Given below are band gaps of 10 crystals of space group Cm, as calculated with HSE06 using VASP. The crystal structures had been relaxed with a different method, r2SCAN, before these calculations. Mean atomic masses are taken from the formulas, not from the calculations.

\begin{tabular}{lrr}
\hline
crystal & mean atomic mass (u) & band gap (eV) \\
\hline
Al5Ga3Sb2As6 & 65 & 1.47 \\
In4SbAs3 & 101 & 0.24 \\
GeSb2Te2S2 & 91 & 0.16 \\
Sc2SiGeO7 & 28 & 6.45 \\
Au4As5P & 119 & 0.37 \\
CuAg2C3S3N3 & 38 & 3.33 \\
HfSi5Ge6 & 63 & 0.20 \\
Zn2AlAgSeS3 & 55 & 2.86 \\
Ga3InSbAs3 & 84 & 0.74 \\
Ga2In4As5P & 84 & 0.70 \\
\hline
\end{tabular}

Sc2SiGeO7 has the largest band gap in the table, at 6.45 eV. GeSb2Te2S2 has the smallest, at 0.16 eV. Where the band gap is larger, the mean atomic mass is usually lower. The trend is not followed by Ga3InSbAs3 and HfSi5Ge6. The band gap of Ga3InSbAs3 is larger (0.74 eV, against 0.20 eV for HfSi5Ge6), while the mean atomic mass of Ga3InSbAs3, at 84 u, is higher than the 63 u of HfSi5Ge6. A mean band gap of 0.70 eV is found for the 5 crystals that contain arsenic, against 2.60 eV for the rest.